# Results: mean nearest-neighbour distance and formation energy for crystals that contain titanium

I used UPET with PET-OMat-S to calculate the mean nearest-neighbour distance and formation energy of the 15 crystals that contain titanium in this table. Mean atomic mass is taken from the formula and is not an output of the runs.

| crystal | structure | mean nearest-neighbour distance (Å) | formation energy (eV/atom) | mean atomic mass (u) |
|---|---|---|---|---|
| Ti3Au | Pm-3n | 2.629 | -0.3679 | 85.14 |
| TiTaSi4 | P2_1/m | 2.517 | -0.4361 | 56.86 |
| Ti2NbMoC4 | R3m | 2.186 | -0.5764 | 41.58 |
| TiAl4Mo | F222 | 2.694 | -0.2028 | 41.96 |
| Ti2CoNiGe2 | Pmn2_1 | 2.449 | -0.6375 | 59.77 |
| TiTaNb2Co8 | R3m | 2.489 | -0.2134 | 73.84 |
| TiNb | CsCl type | 2.834 | 0.0711 | 70.39 |
| Ti2NiPdSi4 | Pm | 2.444 | -0.4439 | 46.65 |
| MgTi | WC type | 2.911 | 0.2054 | 36.09 |
| ZrTi3N4 | Cmmm | 2.150 | -1.7472 | 36.36 |
| TiCoP | half-Heusler | 2.358 | -1.0162 | 45.92 |
| TiCr3N4 | Pm-3m | 2.079 | -0.7761 | 32.49 |
| CaLiTiH6 | F-43m | 1.941 | -0.1973 | 11.21 |
| TiAlCu2 | P4/mmm | 2.593 | -0.2051 | 50.49 |
| TiNi4W | C2/m | 2.549 | -0.2530 | 77.75 |

The mean nearest-neighbour distance ranges from 1.941 Å for CaLiTiH6 to 2.911 Å for MgTi. As a rule in this table, a larger mean nearest-neighbour distance goes together with a higher formation energy. TiTaSi4 and CaLiTiH6 go against this. TiTaSi4 has the larger mean nearest-neighbour distance of the two, 2.517 Å compared with 1.941 Å, but its formation energy, -0.4361 eV/atom, is lower than the -0.1973 eV/atom of CaLiTiH6. For Ti2NbMoC4 I get a mean nearest-neighbour distance of 2.186 Å and for ZrTi3N4 one of 2.150 Å, so nearly the same. Their formation energies, -0.5764 eV/atom and -1.7472 eV/atom, are clearly apart.